**Calculated formation energy, maximum atomic spin moment and volume per atom of crystals that contain rubidium**

Using VASP 6.6.1 with PBE+U, we computed the formation energy, maximum atomic spin moment and volume per atom for a set of 14 crystals that contain rubidium, listed in the table that follows. Unlike the other columns, the mean atomic mass is taken straight from the formula.

```
crystal                formation energy (eV/atom)  max. spin moment of an atom (μB)  volume per atom (Å³)  mean atomic mass (u)
Rb3GdCl6 (Fm-3m)                           -2.469                              6.85                 38.75                  62.6
Cs4Rb2Fe2O5 (C2/m)                         -1.442                              3.65                 25.65                  68.8
Rb2Mn2Bi2O7 (P-3m1)                        -1.712                              3.99                 21.75                  62.4
Rb2K4Ni2O5 (P4_2/mnm)                      -1.285                              1.59                 20.73                  40.4
RbMnHg3F9 (P-6c2)                          -2.129                              4.65                 20.58                  65.2
Rb2CrTlF6 (Fm-3m)                          -2.888                              2.92                 19.52                  54.1
Rb2VOF4 (Cmcm)                             -3.001                              1.05                 19.22                  39.2
RbScMnF6 (Imma)                            -3.592                              4.67                 18.24                  33.3
RbKCr2F10 (Pmc2_1)                         -2.885                              2.03                 16.26                  29.9
Rb2NaMnF6 (I4/mmm)                         -3.004                              3.81                 16.05                  36.3
Rb2NiAgF6 (Fm-3m)                          -2.374                              1.74                 15.70                  45.1
Rb3FeCo2F9 (P6_3/mmc)                      -2.697                              3.80                 15.54                  40.1
RbFe2F7 (Cmmm)                             -2.723                              4.41                 13.64                  33.0
Rb2YV5O15 (Cmmm)                           -2.452                              0.00                 12.07                  32.8
```

Sorting the table by mean atomic mass shows that the volume per atom mostly increases along with it, in the sense that a higher mean atomic mass tends to go with a larger volume per atom. Compare Rb2NiAgF6 with Rb2VOF4: the mean atomic mass is higher for Rb2NiAgF6 (45.1 u against 39.2 u), while the volume per atom is smaller (15.70 Å³ against 19.22 Å³). The mean volume per atom is 17.19 Å³ among the 9 crystals that contain fluorine and 23.79 Å³ among the rest. The volume per atom spans from 12.07 Å³ for Rb2YV5O15 up to 38.75 Å³ for Rb3GdCl6.